For 15 selenium-doped crystals, the change in volume per atom and substitution energy were calculated with PBE, using VASP. The results are given in the table below.

```
crystal      crystal structure                      defect  change in volume (%)  substitution energy (eV)
Ti3CN2                   P-3m1  Se-doped, cell of 24 atoms                   6.5                     4.368
Ti2NbCN2                  P3m1  Se-doped, cell of 24 atoms                   5.9                     2.904
GaInN2                     R3m  Se-doped, cell of 28 atoms                   5.8                     1.531
Si2GeN4                 P2_1/m  Se-doped, cell of 28 atoms                   2.1                     4.737
InP                zinc blende  Se-doped, cell of 32 atoms                   2.1                     0.174
Cs2LiCl3                  Cmcm  Se-doped, cell of 24 atoms                   2.0                     3.143
AgCl                 rock salt  Se-doped, cell of 32 atoms                   1.6                     1.164
Al3In3Sb4P2               P3m1  Se-doped, cell of 36 atoms                   1.5                    -0.108
AlGaInP3                  Imm2  Se-doped, cell of 30 atoms                   1.5                     0.590
ZrSiS                   P4/nmm  Se-doped, cell of 24 atoms                   1.2                     0.517
CaS                zinc blende  Se-doped, cell of 32 atoms                   0.8                     0.260
PdAs2                     Pa-3  Se-doped, cell of 24 atoms                   0.5                    -0.092
AlGa3Sb4                  P3m1  Se-doped, cell of 32 atoms                  -0.3                    -0.129
Al2AsP                      Pm  Se-doped, cell of 24 atoms                  -0.4                     0.376
CuI                   wurtzite  Se-doped, cell of 36 atoms                  -1.5                     0.212
```

In most cases, a higher substitution energy goes together with a larger change in volume per atom. Compare Se-doped Al2AsP and Se-doped Al3In3Sb4P2: the substitution energy is higher for Se-doped Al2AsP (0.376 eV as opposed to -0.108 eV), yet the change in volume per atom of Se-doped Al2AsP is smaller, at -0.4 % against 1.5 %. In the comparison of Se-doped AlGaInP3 with Se-doped InP, the tendency is broken as well. The substitution energy is 0.590 eV for Se-doped AlGaInP3 and 0.174 eV for Se-doped InP, so Se-doped AlGaInP3 has the higher substitution energy. The change in volume per atom of Se-doped AlGaInP3 is still smaller, with 1.5 % against 2.1 %. The mean change in volume per atom is 5.1 % for the 4 crystals that contain nitrogen, and 0.8 % for all the others. All defects considered here are neutral. Their energies refer to atoms exchanged with the pure elements.